The table below holds calculated values of elastic constant C12, Poisson's ratio and lattice parameter a for 6 crystals of space group I-42m that contain tellurium. All of them come from PET-MAD-S 1.6 runs in UPET.

| crystal | C12 (GPa) | Poisson's ratio | a (Å) |
|---|---|---|---|
| TiCu2HgTe4 | 45.88 | 0.3869 | 6.1315 |
| Li2HgPbTe4 | 26.33 | 0.3542 | 6.4929 |
| Cu2HgPbTe4 | 38.08 | 0.3816 | 6.3016 |
| Zn4Te3Se | 38.78 | 0.2845 | 5.9966 |
| Hg4Te3Se | 35.95 | 0.3653 | 6.4816 |
| TiTl2CdTe4 | 15.77 | 0.2884 | 8.6900 |

Of all entries, TiCu2HgTe4 reaches the highest elastic constant C12 (45.88 GPa), while TiTl2CdTe4 stays at the lowest (15.77 GPa). Crystals with a larger lattice parameter a mostly have a lower elastic constant C12. Compare TiCu2HgTe4 with Zn4Te3Se: TiCu2HgTe4 has the larger lattice parameter a (6.1315 Å versus 5.9966 Å) but the higher elastic constant C12 (45.88 GPa versus 38.78 GPa).